Below are calculated values of elastic constant C13 and volume per atom for 17 crystals that contain zirconium. All calculations used SevenNet-0 in SevenNet.

```
crystal,C13 (GPa),volume per atom (Å³)
Sr2ZrTiS6 (P-3m1),19,24.316
Sr2ZrGeS6 (P-3m1),15,24.179
Zr3Hf4Al (P-6m2),92,21.970
Zr3HfS8 (R-3m),117,20.428
Zr3Mo2 (R-3m),130,19.654
Zr2SnPbO6 (P4/mmm),94,14.831
ZrVNiSi2 (I-4m2),146,14.796
ZrNiP2 (P4/nmm),120,14.650
ZrO2 (P4_2/mnm),136,13.350
ZrInCN (P4/mmm),125,12.934
ZrTiSiSnO8 (I-4m2),123,11.897
Zr2Hf2NbN5 (R3m),235,11.821
ZrO2 (P4_2/nmc),52,11.752
ZrHfNb2O8 (I-4),81,11.381
ZrHfNb2O8 (P-4m2),66,11.330
ZrCrCN (R3m),112,10.668
SrZrAl2O6 (P4/mmm),125,10.380
```

Sorting by elastic constant C13 gives no clear ordering of the volume per atom.